### Densities of states near the Fermi level of crystals that contain vanadium

For 8 crystals that contain vanadium, the table gives densities of states near the Fermi level. The values come from PBEsol calculations that I run in SIESTA 5.4.2. Before these calculations, r2SCAN serves to relax the crystal structures. No calculation goes into the mean atomic mass. The formula fixes it.

```
crystal,structure,DOS within 0.2 eV of the Fermi level (states/eV per atom),mean atomic mass (u)
TaNbVN3,P3m1,0.59,61
V4AsC2Cl,P-6m2,0.89,42
V3Cr5,P4/mmm,0.60,52
Ta2VMoC2,P3m1,0.43,89
V3Co,Pm-3n,0.76,53
V2GaC,P6_3/mmc,0.57,46
V3Mo5,Im-3m,0.55,79
Ti3V2N5,Immm,0.63,32
```

As a rule, though not a strict one, a crystal with a higher mean atomic mass has a lower density of states near the Fermi level. Against this tendency, V3Co has a higher mean atomic mass than V2GaC (53 u against 46 u) and yet a higher density of states near the Fermi level (0.76 states/eV per atom against 0.57 states/eV per atom). Of all the crystals here, V4AsC2Cl comes out with the highest density of states near the Fermi level (0.89 states/eV per atom), while Ta2VMoC2 has the lowest (0.43 states/eV per atom).